### Films with (001) faces compared by work function and density of states near the Fermi level

For 11 films with (001) faces, the work function and density of states near the Fermi level were calculated with optB88-vdW in CP2K. The results are listed in the table below. The structures used here come from an earlier relaxation with PBE.

```json
[
  {"crystal": "Ge3Se2O4(001)", "crystal structure": "–", "film": "9 Å, Se at the surface", "work function (eV)": 5.1, "DOS within 0.2 eV of the Fermi level (states/eV per atom)": 0.36},
  {"crystal": "Ge3S2O4(001)", "crystal structure": "–", "film": "9 Å, S at the surface", "work function (eV)": 4.8, "DOS within 0.2 eV of the Fermi level (states/eV per atom)": 0.08},
  {"crystal": "PdSi(001)", "crystal structure": "P2_13", "film": "7.3 Å", "work function (eV)": 4.7, "DOS within 0.2 eV of the Fermi level (states/eV per atom)": 0.33},
  {"crystal": "TiWO4(001)", "crystal structure": "P2_1/c", "film": "7.5 Å", "work function (eV)": 4.6, "DOS within 0.2 eV of the Fermi level (states/eV per atom)": 0.42},
  {"crystal": "ZrC(001)", "crystal structure": "rock salt", "film": "18.8 Å", "work function (eV)": 4.4, "DOS within 0.2 eV of the Fermi level (states/eV per atom)": 0.14},
  {"crystal": "Ta2C(001)", "crystal structure": "Fd-3m", "film": "6.6 Å", "work function (eV)": 4.4, "DOS within 0.2 eV of the Fermi level (states/eV per atom)": 0.69},
  {"crystal": "PtBiTe(001)", "crystal structure": "P2_13", "film": "10.1 Å", "work function (eV)": 4.3, "DOS within 0.2 eV of the Fermi level (states/eV per atom)": 0.42},
  {"crystal": "TiGe2(001)", "crystal structure": "Fddd", "film": "11.0 Å", "work function (eV)": 4.3, "DOS within 0.2 eV of the Fermi level (states/eV per atom)": 0.78},
  {"crystal": "Mo(001)", "crystal structure": "bcc", "film": "6.3 Å", "work function (eV)": 4.1, "DOS within 0.2 eV of the Fermi level (states/eV per atom)": 1.26},
  {"crystal": "Ti5Te4(001)", "crystal structure": "I4/m", "film": "5.6 Å", "work function (eV)": 4.1, "DOS within 0.2 eV of the Fermi level (states/eV per atom)": 1.00},
  {"crystal": "CaSi(001)", "crystal structure": "Cmcm", "film": "7.8 Å", "work function (eV)": 3.7, "DOS within 0.2 eV of the Fermi level (states/eV per atom)": 0.51}
]
```

Sorted by density of states near the Fermi level, the crystals fall roughly into the reverse order by work function. A higher density of states near the Fermi level usually comes with a smaller work function. Compare Ge3Se2O4(001) (density of states near the Fermi level 0.36 states/eV per atom, work function 5.1 eV) with ZrC(001) (density of states near the Fermi level 0.14 states/eV per atom, work function 4.4 eV). The density of states near the Fermi level is higher for Ge3Se2O4(001), but the work function is larger, contrary to the tendency. The 3 crystals that contain oxygen have a mean density of states near the Fermi level of 0.29 states/eV per atom. For the others the mean is 0.64 states/eV per atom. No crystal in the table exceeds the density of states near the Fermi level of Mo(001), which is 1.26 states/eV per atom, and none falls below that of Ge3S2O4(001), which is 0.08 states/eV per atom.